The table lists 10 crystals that contain aluminium with their mean nearest-neighbour distance and magnetocrystalline anisotropy energy. We calculate all values with PBEsol in VASP.

```
crystal,structure,mean nearest-neighbour distance (Å),"magnetic anisotropy, positive for an easy axis (meV/atom)"
Mn4Al5Ni,P4/mmm,2.542,0.1233
Mn4Al5Co,P4/mmm,2.530,0.1216
Mn4Al5Fe,P4/mmm,2.525,0.0767
Al3Fe2Ni3,Amm2,2.427,0.0423
MnAlCo2,Heusler,2.435,0.0000
AlCo3,Cu3Au type,2.494,0.0000
Ti2MnAl2FeNi2,P-4m2,2.510,-0.0007
Al3Fe4Ni,Cmmm,2.415,-0.0035
Al3FeNi4,Cmmm,2.449,-0.0415
Ti2MnAl2FePt2,P-4m2,2.591,-0.0526
```

Mn4Al5Ni has the highest magnetocrystalline anisotropy energy in the table, at 0.1233 meV/atom. Ti2MnAl2FePt2 has the lowest, at −0.0526 meV/atom. Compare the mean nearest-neighbour distance with the magnetocrystalline anisotropy energy. No clear trend links them in this set. Group the crystals. Those that contain iron (6 of them) average 0.0034 meV/atom in magnetocrystalline anisotropy energy. The remaining ones average 0.0612 meV/atom.